Listed below are 8 films that contain aluminium and their ionisation energy, electron affinity and band gap, each computed in ABINIT with PBE. All structures were relaxed beforehand with PBEsol, and these geometries were kept for the present calculations.

```
crystal         crystal structure                    film  ionisation energy (eV)  electron affinity (eV)  band gap (eV)
Al2O3(0001)                  R-3c                   8.7 Å                     6.6                     1.8          4.877
Sc5AlN6(10-10)               P31m                   5.4 Å                     3.0                     2.1          0.928
Al2Si2O7(001)                C2/c                   8.8 Å                     6.9                     2.1          4.774
Al3InO6(0001)                   –  9 Å, In at the surface                     4.5                     2.4          2.111
AlN(110)              zinc blende                  13.9 Å                     5.6                     2.9          2.715
AlH3(010)                    Pnnm                  11.0 Å                     6.3                     3.4          2.907
AlP(110)              zinc blende                   9.7 Å                     5.7                     4.7          0.990
AlGa2P3(11-20)               P3m1                   5.8 Å                     5.5                     5.1          0.421
```

A broad positive relation between band gap and ionisation energy is observed: a larger band gap mostly goes with a higher ionisation energy. Compare Al2O3(0001) and Al2Si2O7(001): the band gap is larger for Al2O3(0001) (4.877 eV against 4.774 eV), whereas the ionisation energy of Al2O3(0001) is lower (6.6 eV against 6.9 eV). This does not follow the tendency.